The table below lists the formation energy, lattice parameter a and band gap of 7 crystals of space group P-62m that contain oxygen, all calculated with r2SCAN in the unnamed plane-wave code.

| crystal | formation energy (eV/atom) | a (Å) | band gap (eV) |
|---|---|---|---|
| Ca2H3NO6 | -1.687 | 6.3244 | 3.37 |
| Sr2H3NO6 | -1.695 | 6.5970 | 3.37 |
| Ba2H3NO6 | -1.667 | 6.9400 | 3.24 |
| NaO | -1.198 | 6.1569 | 2.48 |
| Ca2PH3O6 | -2.110 | 6.4984 | 2.06 |
| ZrTi5O6 | -2.802 | 5.0282 | 0.00 |
| ZrO | -2.913 | 5.2843 | 0.00 |

The mean band gap was 3.33 eV among the 3 crystals that contain nitrogen and 1.14 eV among the rest. In most cases, a crystal with a larger band gap also showed a larger lattice parameter a. One case ran the other way: Ca2H3NO6, with the larger band gap (3.37 eV against 3.24 eV for Ba2H3NO6), had a lattice parameter a of 6.3244 Å, smaller than the 6.9400 Å of Ba2H3NO6.